## Crystals that contain gallium: minimum direct gaps

For 7 crystals that contain gallium, the minimum direct gaps were calculated with MN15-L in VASP and are given in the table. Structures had been relaxed with r2SCAN before these calculations. No calculation lies behind the mean atomic mass. The formula fixes it.

| crystal | minimum direct gap (eV) | mean atomic mass (u) |
|---|---|---|
| GaP (zinc blende) | 3.2 | 50 |
| AlGa2AsP2 (I-4m2) | 2.1 | 51 |
| Al4GaAs5 (I-4) | 2.3 | 55 |
| GaAs (zinc blende) | 1.7 | 72 |
| Ga4SbAs3 (P6_3mc) | 0.9 | 78 |
| Ga4SbAs3 (Amm2) | 0.6 | 78 |
| Al4GaSb5 (I-4) | 1.9 | 79 |

The tendency is clear but not strict: a higher mean atomic mass usually means a smaller minimum direct gap. Al4GaSb5 goes against this: its mean atomic mass is higher than that of Ga4SbAs3 (P6_3mc) (79 u against 78 u), yet its minimum direct gap is larger (1.9 eV against 0.9 eV).